# Tabulated longitudinal speed of sound, minimum direct gap, transverse speed of sound and Young's modulus for crystals that contain oxygen

Each of the 7 crystals that contain oxygen in the table has been treated with PBE+U in SIESTA 5.4.2, and the longitudinal speed of sound, minimum direct gap, transverse speed of sound and Young's modulus given there are the results of these calculations.

| crystal | longitudinal speed of sound (km/s) | minimum direct gap (eV) | transverse speed of sound (km/s) | Young's modulus (GPa) |
|---|---|---|---|---|
| MnCO3 (R-3c) | 6.7 | 4.496 | 3.507 | 115.46 |
| TiSiO4 (F-43m) | 8.8 | 4.279 | 3.653 | 67.53 |
| SrCaHf2O6 (Imm2) | 6.0 | 4.101 | 3.269 | 196.06 |
| CdCO3 (R-3c) | 5.5 | 3.694 | 2.672 | 92.26 |
| MgTiO3 (cubic perovskite) | 9.2 | 2.199 | 5.048 | 226.70 |
| CuPb2BrO2 (R-3m) | 3.2 | 2.063 | 1.206 | 28.98 |
| Cu2O (Pn-3m) | 4.2 | 0.577 | 0.695 | 8.34 |

Crystals with a higher Young's modulus tend to have a higher transverse speed of sound as well. A comparison of SrCaHf2O6 with TiSiO4 runs the other way. With 196.06 GPa against 67.53 GPa, the Young's modulus of SrCaHf2O6 is higher, while its transverse speed of sound, 3.269 km/s against 3.653 km/s, is lower. Of the crystals listed, MgTiO3 has the highest Young's modulus, at 226.70 GPa, and Cu2O the lowest, at 8.34 GPa.